The table lists the work function and density of states near the Fermi level of 7 films that contain boron, calculated with RPBE in GPAW 26.7.0. Relaxation of the crystal structures was done first, with PBEsol.

| crystal | crystal structure | film | work function (eV) | DOS within 0.2 eV of the Fermi level (states/eV per atom) |
|---|---|---|---|---|
| InB2P3(10-10) | – | 8 Å, In at the surface | 4.1 | 0.36 |
| Ta3W2B5(001) | – | 8 Å, W at the surface | 4.0 | 0.53 |
| AlB2(10-11) | P6/mmm | 12.2 Å | 4.4 | 0.11 |
| CoB(001) | Pnma | 3.9 Å | 4.9 | 1.13 |
| GaB2P3(10-10) | – | 8 Å, Ga at the surface | 4.3 | 0.34 |
| MnCoB4(110) | Pmm2 | 9.4 Å | 5.0 | 0.38 |
| LiB2C4(010) | Amm2 | 11.8 Å | 5.8 | 0.43 |

The work function ranges from 4.0 eV for Ta3W2B5(001) to 5.8 eV for LiB2C4(010). The density of states near the Fermi level and the work function vary here without a clear connection.